# Calculated band gaps for crystals that contain gallium

For this report, 10 crystals that contain gallium were studied. Their band gaps, as calculated with PBE in FLEUR MaX-R8.1, are shown in the table. Before these calculations, the crystal structures were relaxed with PBEsol, which is another method. The mean atomic mass does not come from the calculations, since it is fixed by the chemical formula.

```json
[
  {"crystal": "Ti12GaIn2Sn (P-6m2)", "band gap (eV)": 0.00, "mean atomic mass (u)": 62.03},
  {"crystal": "ZnGa3 (Cu3Au type)", "band gap (eV)": 0.00, "mean atomic mass (u)": 68.64},
  {"crystal": "GaCoRe2 (Heusler)", "band gap (eV)": 0.00, "mean atomic mass (u)": 125.27},
  {"crystal": "AlGaBi2 (P-4m2)", "band gap (eV)": 0.00, "mean atomic mass (u)": 128.67},
  {"crystal": "Ti6GaIn (P-6m2)", "band gap (eV)": 0.00, "mean atomic mass (u)": 58.97},
  {"crystal": "Y2ScGaN4 (P4mm)", "band gap (eV)": 0.37, "mean atomic mass (u)": 43.56},
  {"crystal": "Al2GaIn2P5 (Cm)", "band gap (eV)": 1.13, "mean atomic mass (u)": 50.82},
  {"crystal": "Al4GaInP6 (P3m1)", "band gap (eV)": 1.18, "mean atomic mass (u)": 39.86},
  {"crystal": "AlGa5N6 (P31m)", "band gap (eV)": 2.32, "mean atomic mass (u)": 38.30},
  {"crystal": "AlGa2InO6 (R3)", "band gap (eV)": 2.73, "mean atomic mass (u)": 37.72}
]
```

If the table is split, the 5 crystals that contain aluminium give a mean band gap of 1.47 eV, and the remaining crystals give 0.07 eV. As a rough trend, the mean atomic mass is lower for crystals whose band gap is larger. Al2GaIn2P5 and Y2ScGaN4 go against this tendency. Al2GaIn2P5 has the larger band gap of the two (1.13 eV against 0.37 eV), but its mean atomic mass (50.82 u) is higher than that of Y2ScGaN4 (43.56 u).

Band gaps calculated with PBE are usually smaller than measured ones.